Calculations with rev-vdW-DF2 in VASP gave the density, volume per atom and formation energy of 11 crystals that contain germanium, which the table reports. Unlike the other columns, the mean atomic mass comes directly from the formula.

| crystal | density (g/cm³) | volume per atom (Å³) | formation energy (eV/atom) | mean atomic mass (u) |
|---|---|---|---|---|
| GeS2 (P3_121) | 3.3 | 22.84 | -0.3410 | 46 |
| InGeSbS4 (R3m) | 4.6 | 22.59 | -0.4430 | 62 |
| Si7Ge4PbC4 (P3m1) | 4.9 | 15.83 | 0.1850 | 46 |
| GeSnO2 (Aem2) | 5.6 | 16.62 | -1.2581 | 56 |
| Ge3C2 (Imm2) | 5.7 | 14.18 | 0.6851 | 48 |
| VGe2Sb (P3m1) | 5.8 | 22.91 | 0.2977 | 79 |
| Ge3PbTe3S (Pm) | 6.3 | 27.71 | -0.1749 | 105 |
| VInGeC (R3m) | 6.6 | 15.69 | 0.2953 | 63 |
| Ge2Pb2TeSe3 (Pm) | 6.7 | 28.63 | -0.3066 | 116 |
| GePbBiAs (R3m) | 8.1 | 29.02 | 0.0588 | 141 |
| GePb3C2 (P6_3mc) | 8.6 | 23.16 | 1.1904 | 120 |

- Of all entries, GePbBiAs has the largest volume per atom (29.02 Å³) and Ge3C2 the smallest volume per atom (14.18 Å³).
- As a tendency, the crystals with the higher mean atomic masses also have the larger volumes per atom.
- VInGeC and GeS2 depart from this tendency. The mean atomic mass of VInGeC is higher (63 u against 46 u), but its volume per atom is smaller (15.69 Å³ against 22.84 Å³).
- Averaged over the 4 crystals that contain carbon, the volume per atom is 17.21 Å³. For the remaining crystals it is 24.33 Å³.

Whether each of these crystals can be made is not settled by such calculations, and some of them exist only on paper.